Calculated values of volume per atom and Debye temperature are given below for 10 crystals that contain tantalum. All were obtained with HSE06 in the unnamed code.

| crystal | structure | volume per atom (Å³) | elastic Debye temperature (K) |
|---|---|---|---|
| Ta3Pd | Pm-3n | 17.2 | 325.9 |
| TaW2Mo | Heusler | 16.2 | 360.0 |
| TaNbAl6 | P4/nmm | 15.7 | 587.8 |
| ZrTaV4 | Pmma | 15.6 | 295.9 |
| TaNbAl10Pt4 | Cmmm | 15.2 | 371.5 |
| Ti2TaSi2 | P4/mbm | 15.1 | 539.5 |
| HfTa2SiC4 | P3m1 | 13.5 | 376.4 |
| ZrTaC2 | R-3m | 11.8 | 661.7 |
| TaN | WC type | 10.7 | 637.6 |
| TaMoN2 | Pmma | 10.2 | 619.8 |

- Values of the Debye temperature range from 295.9 K for ZrTaV4 to 661.7 K for ZrTaC2.
- A higher Debye temperature mostly goes with a smaller volume per atom.
- An exception is seen for TaW2Mo and ZrTaV4: TaW2Mo has the higher Debye temperature of the two (360.0 K against 295.9 K), yet its volume per atom is larger (16.2 Å³ against 15.6 Å³).